Overview of crystals of space group Pmm2 with calculated formation energy and volume per atom

We calculate the formation energy and volume per atom of 6 crystals of space group Pmm2 with rev-vdW-DF2, using VASP, and collect the values in the table below.

<table>
<tr><th>crystal</th><th>formation energy (eV/atom)</th><th>volume per atom (Å³)</th></tr>
<tr><td>NbW3S8</td><td>-1.0249</td><td>18.196</td></tr>
<tr><td>NbReMo2S8</td><td>-0.9446</td><td>17.795</td></tr>
<tr><td>TiSiS2</td><td>-0.7573</td><td>17.523</td></tr>
<tr><td>NbW3Se8</td><td>-0.6259</td><td>20.852</td></tr>
<tr><td>NbW3Te8</td><td>-0.1447</td><td>25.677</td></tr>
<tr><td>AlIrSb2O6</td><td>-1.4337</td><td>12.067</td></tr>
</table>

A larger volume per atom tends to go with a higher formation energy in this table. Counter to this tendency, the formation energy of NbW3S8 (-1.0249 eV/atom) is lower than that of TiSiS2 (-0.7573 eV/atom), even though the volume per atom of NbW3S8 is larger (18.196 Å³ vs 17.523 Å³).

Averaged over the 3 crystals that contain tungsten, the volume per atom is 21.575 Å³, compared with 15.795 Å³ for the rest. AlIrSb2O6 marks the lower end of the volume per atom values with 12.067 Å³, and NbW3Te8 the upper end with 25.677 Å³.